**Degree of spin polarisation near the Fermi level, density of states near the Fermi level, mean nearest-neighbour distance and net spin moment per atom for a set of crystals of three elements**

The degree of spin polarisation near the Fermi level, density of states near the Fermi level, mean nearest-neighbour distance and net spin moment per atom listed here for 6 crystals of three elements are calculated values (PBEsol, the unnamed code).

| crystal | degree of spin polarisation (%) | DOS within 0.2 eV of the Fermi level (states/eV per atom) | mean nearest-neighbour distance (Å) | net moment per atom (μB) |
|---|---|---|---|---|
| VWO5 (Amm2) | 66 | 0.4 | 1.864 | 0.11 |
| Al2Co3Cu3 (Fmmm) | 67 | 0.9 | 2.487 | 0.28 |
| NbMnB2 (Amm2) | 37 | 0.6 | 2.029 | 0.41 |
| Ga2FeSe4 (P-42m) | 99 | 0.3 | 2.402 | 0.57 |
| CoAu2Rh (C2/m) | 60 | 1.2 | 2.703 | 0.62 |
| Mn3AlIr4 (Im-3m) | 89 | 0.6 | 2.595 | 1.49 |

A larger mean nearest-neighbour distance generally goes with a larger net spin moment per atom here, though not in every case. An exception: Al2Co3Cu3 has a larger mean nearest-neighbour distance than NbMnB2 (2.487 Å against 2.029 Å), yet its net spin moment per atom is smaller (0.28 μB against 0.41 μB). The largest mean nearest-neighbour distance belongs to CoAu2Rh, at 2.703 Å, and the smallest mean nearest-neighbour distance to VWO5, at 1.864 Å.